We calculated the mean nearest-neighbour distance and surface energy of 13 films with (010) faces with SevenNet-l3i5+D3(BJ), using SevenNet 0.13.0, and list them in the following table.

| crystal | crystal structure | film | mean nearest-neighbour distance (Å) | surface energy (J/m²) |
|---|---|---|---|---|
| ZrHfO4(010) | Pc | 10.1 Å | 2.0681 | 2.0 |
| AlIn2AsP2(010) | Cm | 6.2 Å | 2.4384 | 0.9 |
| Ga3AlN4(010) | Cm | 8.0 Å | 1.8849 | 2.2 |
| AlAgO2(010) | Pna2_1 | 10.3 Å | 1.8870 | 1.6 |
| Mg2ZnHgSe4(010) | Cm | 10.5 Å | 2.5055 | 0.5 |
| HfO2(010) | P2_1/c | 10.4 Å | 2.0251 | 2.6 |
| SiGeN2O(010) | Cm | 7.5 Å | 1.6949 | 2.2 |
| Zn2CdO3(010) | Imm2 | 10.0 Å | 1.9809 | 1.1 |
| MgZn2O3(010) | Imm2 | 4.9 Å | 1.9031 | 1.2 |
| AlGa3As2P2(010) | Cm | 9.8 Å | 2.3648 | 1.0 |
| ZrO2(010) | Pca2_1 | 10.1 Å | 2.0846 | 1.9 |
| YTaO4(010) | P2/c | 16.6 Å | 1.9752 | 0.9 |
| Ga3InAs4(010) | Cm | 10.2 Å | 2.4697 | 0.7 |

The surface energy is highest for HfO2(010), at 2.6 J/m², and lowest for Mg2ZnHgSe4(010), at 0.5 J/m². The surface energy is usually lower where the mean nearest-neighbour distance is larger. Compared with AlAgO2(010), HfO2(010) has a larger mean nearest-neighbour distance (2.0251 Å versus 1.8870 Å) and yet a higher surface energy (2.6 J/m² versus 1.6 J/m²). The same kind of exception is seen for ZrO2(010) relative to YTaO4(010). The mean nearest-neighbour distance of ZrO2(010) is larger at 2.0846 Å versus 1.9752 Å, yet its surface energy of 1.9 J/m² is higher than the 0.9 J/m² found for YTaO4(010).